What you see in the table are the formation energy and volume per atom of 10 crystals that contain nickel, calculated with PBE using VASP. The mean atomic mass is just the formula's atomic masses averaged, so it is not an output of the calculations.

| crystal | structure | formation energy (eV/atom) | mean atomic mass (u) | volume per atom (Å³) |
|---|---|---|---|---|
| NiCu5Sn6 | R-3 | -0.065 | 90.7 | 19.00 |
| LaZnNi12 | Fm-3c | -0.102 | 64.9 | 12.81 |
| AlCoNi2 | R3m | -0.105 | 50.8 | 11.63 |
| MnFeNiB | I-4 | -0.201 | 45.1 | 9.36 |
| Al2Ni7Sn2 | P-6m2 | -0.273 | 63.8 | 13.65 |
| CaNi4Sn2 | I4/mcm | -0.339 | 73.2 | 16.63 |
| Co2NiSi6 | P-3m1 | -0.457 | 38.3 | 12.93 |
| ZrTi2Ni9 | R-3m | -0.463 | 59.6 | 12.15 |
| TmNi8P2 | C2/m | -0.544 | 63.7 | 12.14 |
| Ta4CoNi3Si4 | Pm | -0.687 | 89.3 | 13.49 |

As a rough pattern, crystals with a higher mean atomic mass also tend to have a larger volume per atom, though not every pair follows it. One pair that breaks the pattern is TmNi8P2 and Co2NiSi6. The mean atomic mass of TmNi8P2 is 63.7 u and that of Co2NiSi6 is 38.3 u, yet the volume per atom of TmNi8P2, 12.14 Å³, is smaller than the 12.93 Å³ of Co2NiSi6.

The volume per atom is largest for NiCu5Sn6 (19.00 Å³) and smallest for MnFeNiB (9.36 Å³). Take NiCu5Sn6 and Ta4CoNi3Si4, with mean atomic mass values of 90.7 u and 89.3 u. Those are nearly the same, but the volume per atom comes out as 19.00 Å³ for NiCu5Sn6 and 13.49 Å³ for Ta4CoNi3Si4. For the 3 crystals that contain tin, the volume per atom averages 16.43 Å³, compared with 12.07 Å³ for the remaining ones.